Maximum atomic spin moments of crystals of space group Pm

The table lists the maximum atomic spin moments of 8 crystals of space group Pm, as calculated with LDA in GPAW. All crystal structures had first been relaxed with PBE+D3(BJ) before the values were calculated. No calculation is required for the mean atomic mass, which is determined by the formula.

| crystal | mean atomic mass (u) | max. spin moment of an atom (μB) |
|---|---|---|
| V2Mo2SeS7 | 50 | 0.0 |
| VInP2Cl2 | 50 | 1.6 |
| VAlSe2S2 | 50 | 0.0 |
| ZrV3Te2Se6 | 81 | 1.0 |
| TiVTe2Se2 | 85 | 0.8 |
| VPtSe3S | 86 | 0.9 |
| ZrVTe2Se2 | 93 | 1.0 |
| VPtTe2Se2 | 110 | 0.9 |

For these crystals, the maximum atomic spin moment cannot be judged from the mean atomic mass, as no clear trend is seen. Averaged over the 3 crystals that contain sulfur, the maximum atomic spin moment is 0.3 μB. For the other crystals the average is 1.1 μB.